# Phosphorus-doped crystals: distance to the site's neighbours, substitution energy and change in volume per atom

This table gives calculated distance to the site's neighbours, substitution energy and change in volume per atom of 12 phosphorus-doped crystals. The calculations were done with MACE-MPA-0 in MACE.

| crystal | crystal structure | defect | mean distance to neighbours (Å) | substitution energy (eV) | change in volume (%) |
|---|---|---|---|---|---|
| BC2N | P222_1 | P-doped, −0.8% biaxial strain in the (010) plane, cell of 32 atoms | 1.762 | 4.545 | 2.58 |
| SiC | P6_3mc | P-doped, −1% biaxial strain in the (0001) plane, cell of 32 atoms | 2.131 | 2.669 | 1.76 |
| NaLiFe2As2 | P4mm | P-doped, cell of 24 atoms | 2.187 | -0.671 | -0.48 |
| Si4GeC3 | P-43m | P-doped, cell of 32 atoms | 2.193 | -1.104 | -1.81 |
| VTl3Se4 | I-43m | P-doped, cell of 32 atoms | 2.196 | 1.849 | -0.89 |
| SnO2 | Pa-3 | P-doped, cell of 24 atoms | 2.199 | 5.624 | 9.00 |
| Ta4C3 | R3m | P-doped, cell of 28 atoms | 2.347 | 1.526 | 2.51 |
| Si3Ge | Fmm2 | P-doped, cell of 32 atoms | 2.350 | -0.169 | -1.16 |
| AlGa4Sb5 | Cm | P-doped, cell of 30 atoms | 2.427 | -0.343 | -2.46 |
| Cd5S4O | I-4m2 | P-doped, cell of 30 atoms | 2.486 | 1.624 | 0.30 |
| CdS | zinc blende | P-doped, cell of 32 atoms | 2.494 | 1.371 | 0.40 |
| Zn2Cd2Te3Se | R3m | P-doped, cell of 32 atoms | 2.526 | 1.220 | -0.68 |

The change in volume per atom ranges from -2.46 % for P-doped AlGa4Sb5 to 9.00 % for P-doped SnO2. Crystals with larger changes in volume per atom mostly have higher substitution energies as well. Compare P-doped CdS and P-doped VTl3Se4. With 0.40 %, the change in volume per atom of P-doped CdS is larger than the -0.89 % of P-doped VTl3Se4, yet its substitution energy, 1.371 eV, is lower than 1.849 eV. All defects are treated as neutral. Their energies refer to exchange of atoms with the pure elements.